Crystals that contain antimony: mean nearest-neighbour distance and density

The table lists the mean nearest-neighbour distance and density of 7 crystals that contain antimony. The values were calculated with PBE in the unnamed plane-wave code. Unlike the other values, the mean atomic mass follows directly from the formula.

| crystal | structure | mean nearest-neighbour distance (Å) | density (g/cm³) | mean atomic mass (u) |
|---|---|---|---|---|
| Al4SbAs3 | Pmm2 | 2.508 | 3.77 | 56.81 |
| Al5GaSb6 | P31m | 2.690 | 4.30 | 77.93 |
| NiCu3Sb3As5 | Pm | 2.485 | 6.91 | 82.44 |
| NaPd4Sb2 | R-3m | 2.733 | 8.07 | 98.88 |
| BaSrCd4Sb4 | P2/m | 3.025 | 5.95 | 116.16 |
| SnBiSbTe4 | P2 | 2.969 | 6.33 | 137.12 |
| YbBiSb | Amm2 | 3.220 | 9.67 | 167.93 |

The mean nearest-neighbour distance of YbBiSb is 3.220 Å. This is the largest value in the table. The mean nearest-neighbour distance of NiCu3Sb3As5 is the smallest, at 2.485 Å. Crystals with a higher mean atomic mass mostly have a larger mean nearest-neighbour distance as well. The tendency does not hold for NiCu3Sb3As5 and Al4SbAs3. The mean atomic mass of NiCu3Sb3As5 is higher: 82.44 u against 56.81 u. But its mean nearest-neighbour distance is smaller: 2.485 Å against 2.508 Å. With PBE, volumes are usually a little too large. As a result, densities are a little too low.